## Debye temperature, Young's modulus and volume per atom for crystals of three elements

I calculated the Debye temperature, Young's modulus and volume per atom for 9 crystals of three elements with PBEsol, using GPAW, and list the results below.

| crystal | elastic Debye temperature (K) | Young's modulus (GPa) | volume per atom (Å³) |
|---|---|---|---|
| TaWN (P3m1) | 357 | 277.65 | 12.64 |
| TaNbRu2 (P4/mmm) | 351 | 235.01 | 15.56 |
| TiTaGe2 (Pmm2) | 351 | 179.37 | 16.08 |
| GaInS3 (R32) | 307 | 78.31 | 19.98 |
| Al4SbAs3 (Pmm2) | 350 | 92.12 | 24.40 |
| AlIn2As3 (I-4m2) | 274 | 78.66 | 26.21 |
| BaMg2As2 (P-3m1) | 318 | 84.68 | 26.54 |
| Rb2SnCl6 (Fm-3m) | 162 | 18.51 | 28.35 |
| In3Sb2P (Imm2) | 221 | 62.34 | 30.97 |

The volume per atom is largest for In3Sb2P and smallest for TaWN. Where the volume per atom is larger, the Debye temperature tends to be lower. Al4SbAs3 goes against this. Its volume per atom is larger than that of GaInS3 (24.40 Å³ against 19.98 Å³), yet its Debye temperature is higher (350 K against 307 K). Mean volume per atom: 14.76 Å³ for the 3 crystals that contain tantalum, 26.07 Å³ for the rest.